The table lists elastic constant C12 and transverse speed of sound for 7 crystals that contain lutetium. All values were calculated with PET-OMat-S in UPET.

```
crystal	structure	C12 (GPa)	transverse speed of sound (km/s)
Lu3TlC	Pm-3m	26.59	2.6
TbLuTe2	R-3m	36.80	1.6
LaLuFe4	F-43m	56.14	2.0
LuVHg	I4mm	58.94	1.5
LuFe4P12	Im-3	70.93	4.6
Lu5Y2GaN8	P4/mmm	73.84	3.6
LuGa2Pt	P4/mmm	110.57	1.7
```

In this set, the elastic constant C12 does not follow the transverse speed of sound in any clear way. No crystal here exceeds LuGa2Pt in elastic constant C12, at 110.57 GPa. None falls below Lu3TlC, at 26.59 GPa.